Calculated electronic permittivity, density and minimum optical phonon frequency for crystals that contain zinc

The electronic permittivity, density and minimum optical phonon frequency in the following table were computed in VASP with PBE, for 9 crystals that contain zinc.

```json
[
  {"crystal": "Ba2ZnMoO6", "structure": "Fm-3m", "electronic relative permittivity": 5.306, "density (g/cm³)": 6.386, "min. optical phonon at Γ (cm⁻¹)": 110},
  {"crystal": "Zn2SiO4", "structure": "I4/mmm", "electronic relative permittivity": 4.651, "density (g/cm³)": 5.532, "min. optical phonon at Γ (cm⁻¹)": -177},
  {"crystal": "MgZnO2", "structure": "C2/m", "electronic relative permittivity": 4.193, "density (g/cm³)": 5.106, "min. optical phonon at Γ (cm⁻¹)": 129},
  {"crystal": "MgZnO2", "structure": "P4/mmm", "electronic relative permittivity": 4.308, "density (g/cm³)": 5.096, "min. optical phonon at Γ (cm⁻¹)": 181},
  {"crystal": "TiZnO3", "structure": "R-3", "electronic relative permittivity": 5.793, "density (g/cm³)": 5.014, "min. optical phonon at Γ (cm⁻¹)": 127},
  {"crystal": "MgZn2Se3", "structure": "P3m1", "electronic relative permittivity": 6.362, "density (g/cm³)": 4.386, "min. optical phonon at Γ (cm⁻¹)": 43},
  {"crystal": "Mg7ZnO8", "structure": "P2/m", "electronic relative permittivity": 3.380, "density (g/cm³)": 3.907, "min. optical phonon at Γ (cm⁻¹)": 127},
  {"crystal": "Na2ZnO2", "structure": "Ibam", "electronic relative permittivity": 3.627, "density (g/cm³)": 3.448, "min. optical phonon at Γ (cm⁻¹)": -70},
  {"crystal": "Mg2ZnS3", "structure": "Immm", "electronic relative permittivity": 6.625, "density (g/cm³)": 3.333, "min. optical phonon at Γ (cm⁻¹)": 55}
]
```

I don't see a clear connection between the minimum optical phonon frequency and the electronic permittivity in these results. Of all the crystals here, MgZnO2 (P4/mmm) has the highest minimum optical phonon frequency (181 cm⁻¹), while Zn2SiO4 has the lowest (−177 cm⁻¹).

PBE usually gives volumes slightly larger than measured, and so densities that are slightly too low. You will see some negative values among the phonon frequencies. These are how imaginary frequencies are written here, and an imaginary frequency tells us the structure is not stable as given.